Band gaps for a set of crystals that contain titanium

Calculated band gaps are given for 11 crystals that contain titanium. The calculations used evGW0@r2SCAN and were run in VASP 6.6.1. The input structures were relaxed with HSE06 prior to this work. Unlike the other columns, the mean atomic mass is obtained from the formula and not computed.

```
crystal           structure  band gap (eV)  mean atomic mass (u)
Ti4Ni3PtGe4           P-43m            0.8                 71.10
CaTiS3               I4/mcm            0.9                 36.83
TiNiGe         half-Heusler            1.1                 59.73
TiPtGe         half-Heusler            1.5                105.19
Ba4ZrHfTi2O12        I4/mmm            3.9                 55.34
Zr2TiGeO8              Cmm2            4.3                 35.91
BaSrTi2O6              Pmm2            4.3                 41.67
BaTi2PbO6              Pmm2            4.4                 53.63
Zr2HfTiO8              C222            5.5                 44.73
TiO2               P6_3/mmc            6.5                 26.62
Ti3SiO8                P3m1            6.9                 24.97
```

Crystals with a larger band gap tend to have a lower mean atomic mass, though not in every case. A counterexample is Ba4ZrHfTi2O12 against CaTiS3: its band gap is larger (3.9 eV against 0.9 eV), but its mean atomic mass of 55.34 u is higher than the 36.83 u of CaTiS3.

Whether each of these crystals can be synthesised is not shown by calculations of this kind, and some are known only on paper.